This log entry collects the band gaps of 20 crystals of 5 elements, calculated at the PBE level in FLEUR. No relaxation was part of these runs. The structures had already been relaxed with LDA. The column for mean atomic mass is fixed by each formula and was not calculated.

| crystal | structure | band gap (eV) | mean atomic mass (u) |
|---|---|---|---|
| Ti4TaNbAl9Mo | Pmmm | 0.000 | 50.26 |
| Zn3CdTe2SeS | P3m1 | 0.000 | 84.35 |
| Li6Zn2Pt6GeSn | Fmm2 | 0.000 | 95.89 |
| MgSc2ZnAl2O8 | Imm2 | 4.019 | 25.83 |
| Hf2TaNbCN3 | P4mm | 0.000 | 85.61 |
| HfSiGeSnO8 | P-1 | 2.450 | 43.83 |
| Zn8Cd2Te3Se4S3 | Pm | 0.755 | 77.14 |
| Ba2ScGaO4F2 | I4/mmm | 3.708 | 49.13 |
| LaLuScAlO6 | R3 | 4.658 | 48.18 |
| Y6GaPbBC | P4mm | 0.000 | 83.32 |
| ZrTiPb2S2O4 | I4mm | 1.290 | 68.16 |
| ZrTiSn2S2O4 | I4mm | 0.483 | 50.46 |
| ScAlGaInO6 | R3 | 3.409 | 35.25 |
| AlGaIn2SbAs3 | Pm | 0.000 | 84.11 |
| LiLaTi4Pb2O12 | I4/mmm | 2.016 | 47.19 |
| LaScAlBiO6 | R3 | 3.034 | 51.58 |
| BaSrZnMoO6 | F-43m | 2.143 | 48.23 |
| TaNbW2CN3 | P4mm | 0.000 | 86.95 |
| Sc2AlGaIn2N6 | C2 | 2.295 | 41.69 |
| Sr2LiLaTi4O12 | I4/mmm | 2.005 | 35.23 |

Sorting by mean atomic mass roughly reverses the order by band gap, with a higher mean atomic mass usually meaning a smaller band gap. Not every pair follows the tendency. The mean atomic mass of Ba2ScGaO4F2 is higher than that of Sr2LiLaTi4O12 (49.13 u versus 35.23 u), while its band gap of 3.708 eV is larger than the 2.005 eV of Sr2LiLaTi4O12. LaLuScAlO6 and BaSrZnMoO6 have nearly the same mean atomic mass (48.18 u and 48.23 u), but their band gap differs clearly: 4.658 eV against 2.143 eV.